## Band gaps of crystals that contain germanium

For 7 crystals that contain germanium, the band gaps were calculated with HSEsol. The calculations were run in VASP 6.6.1, and the results are collected in the table. The calculations were done on structures that had previously been relaxed with PBE. The mean atomic mass is derived from the formula of each crystal rather than calculated.

```
crystal     structure  band gap (eV)  mean atomic mass (u)
ZnGeN2            R3m          0.240                    42
MgGeN2            R3m          1.161                    31
Si2GeSn3C6         Cm          1.765                    46
ZrTiGe2O8       P-42m          2.900                    34
TiGeO3           Amm2          3.111                    34
GeC7            P-43m          3.385                    20
Hf2GeO6          C222          5.912                    58
```

When the mean atomic mass and the band gap are compared across the table, no consistent relation is found. Among the listed crystals, the band gap is largest for Hf2GeO6, at 5.912 eV, and smallest for ZnGeN2, at 0.240 eV. Among the listed crystals, 3 contain oxygen. Their mean band gap is 3.974 eV, against 1.638 eV for the others.